Listed below are 10 crystals of space group P3m1 together with their minimum direct gap, effective hole mass and effective electron mass. All values were obtained from r2SCAN+D3(BJ) calculations performed in GPAW. Prior to these calculations, all structures had been relaxed using PBE.

```
crystal,minimum direct gap (eV),hole mass (mₑ),electron mass (mₑ)
GaAlSb2,0.64,0.1,0.07
Al4GaInSb6,0.49,0.2,0.07
GaAlAs2,1.26,0.2,0.08
Al3SbAs2,0.99,0.3,0.13
Zn2CdHgS4,1.10,0.4,0.14
ZnBeTeSe,1.80,0.4,0.17
Ga2AsP,1.09,0.2,0.18
GaInP2,1.00,0.2,0.19
GaAlP2,2.08,0.3,0.36
Al2AsP,2.25,0.4,0.37
```

The minimum direct gap and the effective electron mass broadly increase together: where the minimum direct gap is larger, the effective electron mass is usually larger. GaAlAs2 and GaInP2 run against the tendency: with a minimum direct gap of 1.26 eV against 1.00 eV, GaAlAs2 has the larger minimum direct gap, whereas its effective electron mass, 0.08 mₑ against 0.19 mₑ, is smaller. The minimum direct gap ranges from 0.49 eV for Al4GaInSb6 to 2.25 eV for Al2AsP.